# The densities of states near the Fermi level of crystals of space group P4/mmm that contain oxygen

Below are calculated values for 10 crystals of space group P4/mmm that contain oxygen. The table gives the densities of states near the Fermi level, computed with LDA in GPAW. These calculations start from structures relaxed with a different method, r2SCAN. The mean atomic mass comes from the formula, not from the calculations.

| crystal | mean atomic mass (u) | DOS within 0.2 eV of the Fermi level (states/eV per atom) |
|---|---|---|
| ZrTaPb2O6 | 78 | 0.44 |
| ZrRuPb2O6 | 70 | 0.41 |
| LaTiTeO2 | 69 | 0.44 |
| Ba2ZrTaO6 | 64 | 0.22 |
| Ba2TaFeO6 | 61 | 0.25 |
| La2TiRuO6 | 52 | 0.29 |
| Ba2TiNbO6 | 51 | 0.21 |
| BaSrNb2O6 | 51 | 0.26 |
| BaGa2SnO6 | 49 | 0.39 |
| InP2BrO4 | 40 | 0.11 |

The mean atomic mass and the density of states near the Fermi level tend to rise together. A higher mean atomic mass usually comes with a higher density of states near the Fermi level. Ba2ZrTaO6 and BaGa2SnO6 go against this. Ba2ZrTaO6 has a higher mean atomic mass (64 u against 49 u), yet its density of states near the Fermi level is lower (0.22 states/eV per atom against 0.39 states/eV per atom).